For 15 point defects in crystals that contain calcium, the maximum shift of a host atom and defect formation energy listed in the table are results of calculations carried out with SevenNet at the SevenNet-0 level.

| crystal | crystal structure | defect | max. shift of a host atom (Å) | defect formation energy (eV) |
|---|---|---|---|---|
| CaMgHf2P4 | P4/mmm | Ca interstitial, cell of 33 atoms | 2.192 | 1.27 |
| CaMn2Te3 | P-3m1 | Te vacancy (next to 3 Ca and 3 Mn), cell of 23 atoms | 0.261 | 2.62 |
| Ca2In8Ag | P4/mmm | In vacancy (site 1 of 3), cell of 32 atoms | 0.101 | 0.60 |
| CaAl8Au4Si | P4mm | Au vacancy (site 3 of 4), cell of 27 atoms | 0.190 | 1.96 |
| SrCa2F6 | I4/mmm | F vacancy (10-fold site), cell of 35 atoms | 0.279 | 6.07 |
| CaMg4O5 | R-3m | Ca vacancy, cell of 39 atoms | 0.105 | 6.52 |
| Ca4Sb2O | I4/mmm | O vacancy, cell of 34 atoms | 0.257 | 5.70 |
| Ba3CaH8 | Pm-3m | H vacancy, cell of 47 atoms | 0.226 | 0.17 |
| SrCaF4 | P4/mmm | Sr vacancy, cell of 47 atoms | 0.205 | 12.12 |
| Ca2AsH | P4/mmm | H vacancy, cell of 31 atoms | 0.150 | 0.80 |
| SrCaTi2O6 | I-42m | Ca vacancy, cell of 39 atoms | 0.232 | 7.64 |
| Ca6SiBiN2 | Fm-3m | Ca vacancy, cell of 39 atoms | 0.159 | 2.97 |
| CaIrO3 | Cmcm | Ir vacancy, cell of 29 atoms | 0.609 | 1.68 |
| CaSi2 | R-3m | Si vacancy, cell of 47 atoms | 0.122 | 1.87 |
| Ca6MnN5 | P6_3/mcm | Ca interstitial, cell of 25 atoms | 2.039 | 1.63 |

Of the crystals in the table, the Ca interstitial in CaMgHf2P4 has the largest maximum shift of a host atom, at 2.192 Å, while the In vacancy in Ca2In8Ag has the smallest, at 0.101 Å. The defect formation energies do not follow the maximum shifts of a host atom in any recognisable way across these crystals. The defects are neutral, and their energies refer to atoms exchanged with the pure elements.